Net spin moment per atom and work function across a set of films that contain cobalt

The following table summarises calculated net spin moment per atom and work function for 10 films that contain cobalt, obtained with HSE06 in the unnamed plane-wave code. The crystal structures were not relaxed with the method used for the properties but, in a preceding step, with PBEsol.

```
crystal,crystal structure,film,net moment per atom (μB),work function (eV)
Ba2CoPdAs2(11-20),–,"9 Å, Co at the surface",0.40,3.13
ZrTiCo(001),–,"10 Å, Zr at the surface",0.62,3.79
Mn2GaCo(110),F-43m,4.0 Å,2.49,3.89
Co3Rh(311),Cu3Au type,5.4 Å,1.82,4.22
Fe2Co3(0001),–,"10 Å, Fe at the surface",2.26,4.68
Fe2Co3Pt15(111),–,"11 Å, Fe at the surface",0.96,5.24
Co3Rh2(0001),–,"10 Å, Rh at the surface",1.38,5.25
CoPt3(111),–,"11 Å, Co at the surface",0.79,5.27
Ti2Co3Pt15(111),–,"11 Å, Ti at the surface",0.53,5.29
Co3Ir2(0001),–,"10 Å, Ir at the surface",1.20,5.41
```

The net spin moment per atom ranges from 0.40 μB for Ba2CoPdAs2(11-20) to 2.49 μB for Mn2GaCo(110). Here the work function varies without any evident dependence on the net spin moment per atom. The 3 crystals that contain platinum have a mean net spin moment per atom of 0.76 μB, while the mean for the remaining crystals is 1.45 μB.